Given below are band gap, formation energy and volume per atom of 18 crystals of space group P-3m1, as calculated with SCAN using VASP 6.6.1.

```
crystal    band gap (eV)  formation energy (eV/atom)  volume per atom (Å³)
Sr2CaO3            3.781                     -3.1032                15.983
Cs2PtF6            3.348                     -2.4339                18.291
CsInMo2O8          4.620                     -2.1930                19.922
CsFeMo2O8          1.827                     -2.1433                18.650
HfTi2N3            0.000                     -1.9581                10.146
ZrTi2N3            0.000                     -1.9408                10.325
Sr2CaTe3           2.060                     -1.9167                35.886
Hf3CN2             0.000                     -1.7302                11.680
Ti2MoN3            0.000                     -1.3890                 9.651
Pt3Si2             0.000                     -0.6657                15.564
Al3Ru2             0.000                     -0.5951                15.075
TaNbC              0.000                     -0.5827                13.901
PdPtTe2            0.000                     -0.3832                21.194
SrAl2Si2           0.000                     -0.3471                22.538
Au3Pd4Sn2          0.000                     -0.0614                19.779
Nb4W5              0.000                     -0.0422                16.537
GeSn               0.000                      0.0503                28.794
GePb               0.000                      0.2008                31.665
```

The formation energy ranges from -3.1032 eV/atom for Sr2CaO3 to 0.2008 eV/atom for GePb. Where the formation energy is higher, the band gap is usually smaller. Compare Sr2CaTe3 (formation energy -1.9167 eV/atom, band gap 2.060 eV) with HfTi2N3 (formation energy -1.9581 eV/atom, band gap 0.000 eV). Sr2CaTe3 has the higher formation energy, yet the larger band gap. The formation energy of ZrTi2N3 (-1.9408 eV/atom) is close to that of Sr2CaTe3 (-1.9167 eV/atom). Their band gap, however, is 0.000 eV and 2.060 eV respectively.